I ran rev-vdW-DF2 calculations in VASP 6.6.1 for 6 crystals of space group Cm that contain selenium, and the table gives the resulting mean nearest-neighbour distances. The mean atomic mass was not a result of the calculations but followed from the formula. Calculations of this kind did not show whether all of these crystals can be made, and some of them exist only on paper.

```json
[
  {"crystal": "Ge8Te3SeS4", "mean nearest-neighbour distance (Å)": 2.5175, "mean atomic mass (u)": 73.19},
  {"crystal": "AlInSe2", "mean nearest-neighbour distance (Å)": 2.4917, "mean atomic mass (u)": 74.94},
  {"crystal": "Sb3AsSeS2", "mean nearest-neighbour distance (Å)": 2.4434, "mean atomic mass (u)": 83.33},
  {"crystal": "GaInSe2", "mean nearest-neighbour distance (Å)": 2.5507, "mean atomic mass (u)": 85.62},
  {"crystal": "ZrSn3Se8", "mean nearest-neighbour distance (Å)": 2.7235, "mean atomic mass (u)": 89.93},
  {"crystal": "GeSnBi4Se8", "mean nearest-neighbour distance (Å)": 2.8473, "mean atomic mass (u)": 118.50}
]
```

The mean nearest-neighbour distance ranged from 2.4434 Å for Sb3AsSeS2 up to 2.8473 Å for GeSnBi4Se8. Crystals with a larger mean nearest-neighbour distance mostly had a higher mean atomic mass as well. This did not hold for Ge8Te3SeS4 compared with Sb3AsSeS2. With a larger mean nearest-neighbour distance of 2.5175 Å against 2.4434 Å, Ge8Te3SeS4 still had a lower mean atomic mass, 73.19 u against 83.33 u.